Selected germanium-doped crystals and their calculated distance to the site's neighbours and maximum gap near the Fermi level

This table gives calculated values of the distance to the site's neighbours and maximum gap near the Fermi level for 8 germanium-doped crystals. The calculations used rVV10 and were carried out in the unnamed code.

```
crystal  crystal structure                      defect  mean distance to neighbours (Å)  max. gap near the Fermi level (eV)
HgSe                P3_221  Ge-doped, cell of 24 atoms                           2.7346                                 0.4
Al2SbP               P-4m2  Ge-doped, cell of 32 atoms                           2.4731                                 0.5
ZrS2             CdI2 type  Ge-doped, cell of 27 atoms                           2.8692                                 0.5
TiPBr                 P3m1  Ge-doped, cell of 27 atoms                           2.6157                                 0.6
WS2               P6_3/mmc  Ge-doped, cell of 24 atoms                           2.7748                                 0.7
SiS2             CdI2 type  Ge-doped, cell of 27 atoms                           2.4198                                 1.1
HgCN2               P2_1/c  Ge-doped, cell of 32 atoms                           1.9774                                 1.4
Sn3F8               P2_1/c  Ge-doped, cell of 44 atoms                           1.8495                                 3.2
```

Of all the entries, Ge-doped ZrS2 shows the largest distance to the site's neighbours (2.8692 Å), while Ge-doped Sn3F8 shows the smallest distance to the site's neighbours (1.8495 Å). The table shows a tendency for the distance to the site's neighbours to decrease as the maximum gap near the Fermi level increases, such that crystals with a larger maximum gap near the Fermi level mostly have a smaller distance to the site's neighbours. Ge-doped WS2 and Ge-doped Al2SbP do not follow the tendency. The maximum gap near the Fermi level is 0.7 eV for Ge-doped WS2 and 0.5 eV for Ge-doped Al2SbP, so larger for Ge-doped WS2, while the distance to the site's neighbours of Ge-doped WS2 (2.7748 Å) is larger than that of Ge-doped Al2SbP (2.4731 Å).